Films that contain titanium: density of states near the Fermi level and work function

For 14 films that contain titanium, the table gives density of states near the Fermi level and work function. The values come from LDA calculations run in VASP. Geometries come from a prior relaxation with PBEsol.

| crystal | crystal structure | film | DOS within 0.2 eV of the Fermi level (states/eV per atom) | work function (eV) |
|---|---|---|---|---|
| Zr2TiN3(10-10) | P-3m1 | 10.9 Å | 0.428 | 3.8 |
| TiAl3(111) | – | 9 Å, Al at the surface | 0.434 | 4.6 |
| TiAlCo2(110) | P4/mmm | 8.3 Å | 0.465 | 4.7 |
| ZrTiSi2(100) | Pmn2_1 | 5.6 Å | 0.570 | 4.1 |
| HfTiNb2C4(010) | C2/m | 4.7 Å | 0.591 | 4.2 |
| TiVS2(010) | Pmc2_1 | 17.4 Å | 0.665 | 3.2 |
| TiNbRu2(110) | Heusler | 6.6 Å | 0.713 | 4.8 |
| Ti2Al3Ir3(111) | – | 9 Å, Ir at the surface | 0.765 | 4.8 |
| TiSiGe(001) | C2/c | 4.3 Å | 0.801 | 4.2 |
| TiW2(001) | Fmmm | 20.0 Å | 1.002 | 5.3 |
| HfTiC(11-20) | R3m | 4.7 Å | 1.098 | 3.6 |
| TiSi(001) | Pnma | 5.0 Å | 1.255 | 4.5 |
| HfTiGe2(010) | Amm2 | 3.8 Å | 1.303 | 4.3 |
| Ti3Ag(0001) | P6_3/mmc | 4.8 Å | 1.842 | 4.4 |

The highest density of states near the Fermi level in the table belongs to Ti3Ag(0001), at 1.842 states/eV per atom, and the lowest to Zr2TiN3(10-10), at 0.428 states/eV per atom. Sorting the table by density of states near the Fermi level leaves the work function without any clear pattern. The mean density of states near the Fermi level is 0.555 states/eV per atom among the 3 crystals that contain aluminium and 0.933 states/eV per atom among the others.